Calculations with TPSS, carried out in VASP, give the band gap and effective electron mass of the 9 crystals that contain tin listed below. Relaxed structures were taken from a prior step with r2SCAN. No calculation is needed for the mean atomic mass, which is given by the formula.

| crystal | structure | mean atomic mass (u) | band gap (eV) | electron mass (mₑ) |
|---|---|---|---|---|
| TiSnPb2O6 | Pmm2 | 68 | 2.328 | 0.35 |
| SnC | P6_3mc | 65 | 0.695 | 0.07 |
| HfSnO4 | R-3m | 60 | 2.492 | 0.35 |
| CdSnO3 | C2/m | 56 | 0.898 | 0.20 |
| GeSn2N4 | P2_1/m | 52 | 0.620 | 0.12 |
| TiSnO3 | I4/m | 43 | 1.287 | 1.05 |
| KScSn2O6 | Amm2 | 42 | 1.544 | 0.24 |
| HfSi2SnO8 | Fmm2 | 40 | 3.764 | 1.09 |
| Si2GeSnO8 | Imm2 | 31 | 2.922 | 0.31 |

HfSi2SnO8 has the largest effective electron mass in the table, 1.09 mₑ, and SnC the smallest effective electron mass, 0.07 mₑ. On the whole, a larger effective electron mass goes with a larger band gap in this table. For TiSnO3 and Si2GeSnO8 the tendency does not hold. With 1.05 mₑ, the effective electron mass of TiSnO3 is larger than the 0.31 mₑ of Si2GeSnO8, yet its band gap, 1.287 eV, is smaller than 2.922 eV.